# Results for crystals of two elements: linear thermal expansion coefficient at 300 K, Grüneisen parameter and Young's modulus

For 10 crystals of two elements, the linear thermal expansion coefficient at 300 K, Grüneisen parameter and Young's modulus were calculated with PET-OMAD-S using UPET. The results are tabulated below.

| crystal | structure | linear thermal expansion at 300 K (×10⁻⁶/K) | Grüneisen parameter at 300 K | Young's modulus (GPa) |
|---|---|---|---|---|
| VIr3 | Cu3Au type | 7.21 | 2.43 | 524.17 |
| CrMo3 | Fm-3m | 5.58 | 1.60 | 236.84 |
| TiO2 | C2/m | 3.97 | 0.84 | 166.32 |
| LiPd | WC type | 13.62 | 1.35 | 106.46 |
| Al4Cu | I4/mmm | 14.67 | 1.44 | 92.48 |
| ScCd | CsCl type | 13.97 | 1.55 | 78.27 |
| YIr | CsCl type | 8.86 | 1.73 | 77.62 |
| LaGe | Pnma | 16.48 | 1.94 | 69.88 |
| CuI | zinc blende | 13.14 | 1.25 | 41.34 |
| AgBr | rock salt | 27.19 | 2.30 | 26.48 |

Crystals with a larger linear thermal expansion coefficient at 300 K mostly had a lower Young's modulus. Al4Cu (linear thermal expansion coefficient at 300 K 14.67 ×10⁻⁶/K, Young's modulus 92.48 GPa) and CuI (linear thermal expansion coefficient at 300 K 13.14 ×10⁻⁶/K, Young's modulus 41.34 GPa) did not fit: the crystal with the larger linear thermal expansion coefficient at 300 K had the higher Young's modulus.